The following 10 point defects in crystals that contain aluminium are listed with their maximum shift of a host atom, defect formation energy and outward shift of the neighbours, as calculated with MACE-MPA-0 in the program MACE.

| crystal | crystal structure | defect | max. shift of a host atom (Å) | defect formation energy (eV) | mean outward shift of neighbours (Å) |
|---|---|---|---|---|---|
| AlIn3AsP3 | R3m | P vacancy, cell of 31 atoms | 0.5 | 2.25 | −0.282 |
| Al3Cu2 | P-3m1 | Cu vacancy, cell of 29 atoms | 0.2 | 0.68 | −0.055 |
| TiNb2Al9 | C2/m | Nb vacancy, cell of 35 atoms | 0.2 | 2.52 | −0.035 |
| AlGaSbAs | R3m | Ga-on-As antisite, cell of 28 atoms | 0.0 | 1.22 | −0.021 |
| AlGa3P4 | P3m1 | Al-on-Ga antisite (site 3 of 3), cell of 32 atoms | 0.0 | −0.39 | 0.001 |
| TiAl6W | C2/m | Ti-on-Al antisite (next to 8 Al, 2 Ti and 2 W), cell of 24 atoms | 0.1 | 0.34 | 0.010 |
| Al2AsP | P-4m2 | Al-on-As antisite, cell of 32 atoms | 0.1 | 2.68 | 0.082 |
| Al3Rh2Ir | Cmmm | Al-on-Ir antisite, cell of 24 atoms | 0.1 | 2.30 | 0.091 |
| Al2Ga4PN5 | P3m1 | Ga vacancy (site 4 of 4), cell of 35 atoms | 0.6 | 5.28 | 0.306 |
| Al3AsN2 | Imm2 | As-on-N antisite, cell of 30 atoms | 0.5 | 3.47 | 0.385 |

As a rule, the crystals with the larger maximum shift of a host atom are also those whose defect formation energy is higher. The P vacancy in AlIn3AsP3 and the Al-on-As antisite in Al2AsP go against this tendency. The maximum shift of a host atom of the P vacancy in AlIn3AsP3 is larger (0.5 Å against 0.1 Å), while its defect formation energy is lower: 2.25 eV against 2.68 eV. The highest defect formation energy in the table belongs to the Ga vacancy in Al2Ga4PN5 (5.28 eV), the lowest to the Al-on-Ga antisite in AlGa3P4 (−0.39 eV).